Young's modulus, bulk modulus and band gap for crystals that contain oxygen, as calculated

Calculations with PBEsol in GPAW 26.7.0 give the Young's modulus, bulk modulus and band gap for the 6 crystals that contain oxygen in the table below.

| crystal | Young's modulus (GPa) | bulk modulus (GPa) | band gap (eV) |
|---|---|---|---|
| Ba2HfO4 (I4/mmm) | 161.3 | 122 | 3.369 |
| RbAlO2 (Fd-3m) | 105.6 | 96 | 3.310 |
| BSbO4 (I-4) | 54.5 | 36 | 2.836 |
| K2Y2S3O (Pm) | 68.2 | 43 | 2.190 |
| Cu3AgO2 (R-3m) | 32.4 | 89 | 0.681 |
| Ti2CO (R-3m) | 367.9 | 244 | 0.000 |

Of all the crystals in the table, Ba2HfO4 has the largest band gap, 3.369 eV, and Ti2CO the smallest, 0.000 eV. If we sort the crystals by band gap, their Young's modulus follows no clear pattern.